# Crystals of two elements: maximum zone-centre phonon frequency without LO shift, density, minimum optical phonon frequency and minimum direct gap

Calculations with PBEsol+D3 in SIESTA gave the maximum zone-centre phonon frequency without LO shift, density, minimum optical phonon frequency and minimum direct gap of 11 crystals of two elements. The table below shows the results.

```
crystal  structure  max. phonon at Γ, no LO shift (cm⁻¹)  density (g/cm³)  min. optical phonon at Γ (cm⁻¹)  minimum direct gap (eV)
BaI2          Pnma                                   116             5.40                             27.2                      3.5
BaBr2         Pnma                                   141             5.06                             31.8                      4.4
InSe          C2/m                                   221             6.41                             42.5                      1.1
InSe           R3m                                   234             5.59                             38.5                      0.2
ZnSe      wurtzite                                   239             5.35                             43.9                      1.5
BaF2      fluorite                                   249             5.05                            195.1                      7.0
GaAs      wurtzite                                   271             5.27                             51.8                      0.5
ZnS         P6_3mc                                   364             4.24                             47.1                      2.5
GaS       P6_3/mmc                                   372             4.05                             29.6                      1.6
SnO2        rutile                                   732             6.70                             39.2                      0.4
MgO2          Pa-3                                   897             3.29                            210.5                      3.9
```

Crystals with a larger minimum direct gap mostly have a lower density. The tendency does not hold for BaBr2 and GaS. The minimum direct gap of BaBr2 is larger: 4.4 eV against 1.6 eV. But its density is higher: 5.06 g/cm³ against 4.05 g/cm³.